The formation energy, mean nearest-neighbour distance and maximum zone-centre phonon frequency without LO shift shown here for 15 crystals that contain ruthenium were not measured but calculated, with SevenNet-0 as implemented in SevenNet.

```
crystal      structure  formation energy (eV/atom)  mean nearest-neighbour distance (Å)  max. phonon at Γ, no LO shift (cm⁻¹)
RuW            WC type                      -0.008                                 2.76                                173.59
HfRuSe4         P4/mmm                      -0.540                                 2.70                                203.87
Ta2Ru9W         P4/mmm                      -0.167                                 2.71                                208.00
AlCu2Ru          F-43m                      -0.145                                 2.55                                277.21
Zn5Co3Ru2        P-6m2                       0.049                                 2.59                                291.21
Al6Co2NiRu3      P-3m1                      -0.688                                 2.53                                312.21
Al5Ni3CuRu        P4mm                      -0.618                                 2.52                                341.12
CoPdRu2Si8        R-3m                      -0.397                                 2.36                                350.20
Al2CuIrRu2      P4/mmm                      -0.372                                 2.59                                351.08
Al6Cu4IrRu        P2/m                      -0.359                                 2.49                                433.67
BaCaRu2O6         Imm2                      -1.756                                 2.11                                511.32
BaCaRu2O6         Amm2                      -1.729                                 2.11                                594.24
BaZrRuPbO6        P4mm                      -2.103                                 2.16                                640.36
Sr2RuSnO6       P4/mmm                      -1.981                                 2.18                                709.19
Sr3Ru2SnO9      P4/mmm                      -1.913                                 2.16                                720.80
```

On the whole, the mean nearest-neighbour distance decreased as the maximum zone-centre phonon frequency without LO shift increased, so that crystals with a higher maximum zone-centre phonon frequency without LO shift mostly had a smaller mean nearest-neighbour distance. A comparison of Sr2RuSnO6 and BaCaRu2O6 (Imm2) gave a contrary result: Sr2RuSnO6 had a higher maximum zone-centre phonon frequency without LO shift (709.19 cm⁻¹, against 511.32 cm⁻¹ for BaCaRu2O6 (Imm2)), but its mean nearest-neighbour distance was larger (2.18 Å, against 2.11 Å).